For 7 crystals of two elements, the mean nearest-neighbour distance and density of states near the Fermi level were computed at the optB88-vdW level with CP2K 2026.2. The table gives the results. The mean atomic mass column is computed from the chemical formula alone.

| crystal | mean atomic mass (u) | mean nearest-neighbour distance (Å) | DOS within 0.2 eV of the Fermi level (states/eV per atom) |
|---|---|---|---|
| AlB2 (P6/mmm) | 16.20 | 1.95 | 0.1 |
| Ta4W3 (R-3m) | 182.19 | 2.75 | 0.9 |
| Nb4W5 (P-3m1) | 143.42 | 2.76 | 0.5 |
| Pt2Rh (I4/mmm) | 164.36 | 2.76 | 2.0 |
| NbRu3 (Cu3Au type) | 99.03 | 2.77 | 1.2 |
| MgAl (R-3m) | 25.64 | 2.99 | 0.4 |
| NaPb (CsCl type) | 115.09 | 3.35 | 0.5 |

The density of states near the Fermi level is highest for Pt2Rh at 2.0 states/eV per atom and lowest for AlB2 at 0.1 states/eV per atom. The density of states near the Fermi level and the mean atomic mass tend to move together. Where the density of states near the Fermi level is higher, the mean atomic mass is mostly higher too. NbRu3 and Nb4W5 go against this tendency. NbRu3 has the higher density of states near the Fermi level (1.2 states/eV per atom against 0.5 states/eV per atom), yet its mean atomic mass, 99.03 u, is lower than that of Nb4W5, 143.42 u.